Calculated density of states near the Fermi level, defect formation energy and outward shift of the neighbours of point defects in crystals that contain molybdenum

Using the unnamed code with PBE, I obtained density of states near the Fermi level, defect formation energy and outward shift of the neighbours for 7 point defects in crystals that contain molybdenum. These are listed in the table.

```
crystal	crystal structure	defect	DOS within 0.4 eV of the Fermi level (states/eV per atom)	defect formation energy (eV)	mean outward shift of neighbours (Å)
Ru6WMo	Amm2	Ru-on-W antisite, −4.5% biaxial strain in the (11-20) plane, cell of 32 atoms	0.88	-0.1	0.0
NbMo	Cmmm	Nb-on-Mo antisite, cell of 32 atoms	0.73	0.2	0.0
WMoSi2Ge2	Cmmm	Ge vacancy, cell of 35 atoms	0.32	1.5	-0.1
MoN	P6_3mc	N vacancy (site 2 of 2), cell of 31 atoms	0.45	1.7	0.0
TaNbMoSi6	P2	Nb-on-Si antisite (next to 1 Mo, 3 Nb, 9 Si and 1 Ta), cell of 36 atoms	0.32	1.9	0.0
NbAl10Mo	R-3	Al-on-Mo antisite, cell of 48 atoms	0.28	2.3	0.1
MoSiGe	Pmn2_1	Ge vacancy (8-fold site), cell of 23 atoms	0.38	2.7	-0.1
```

Of all the crystals, the Ru-on-W antisite in Ru6WMo has the highest density of states near the Fermi level, at 0.88 states/eV per atom, and the Al-on-Mo antisite in NbAl10Mo has the lowest, at 0.28 states/eV per atom. In most cases a higher defect formation energy goes along with a lower density of states near the Fermi level. An exception is the Ge vacancy in MoSiGe: its defect formation energy (2.7 eV) is higher than that of the Ge vacancy in WMoSi2Ge2 (1.5 eV), yet its density of states near the Fermi level (0.38 states/eV per atom) is higher than that of the Ge vacancy in WMoSi2Ge2 (0.32 states/eV per atom). Among the entries, 3 crystals contain silicon. Their mean density of states near the Fermi level comes to 0.34 states/eV per atom, while the remaining crystals give 0.58 states/eV per atom.

The defects are neutral, and their energies are for atoms exchanged with the pure elements.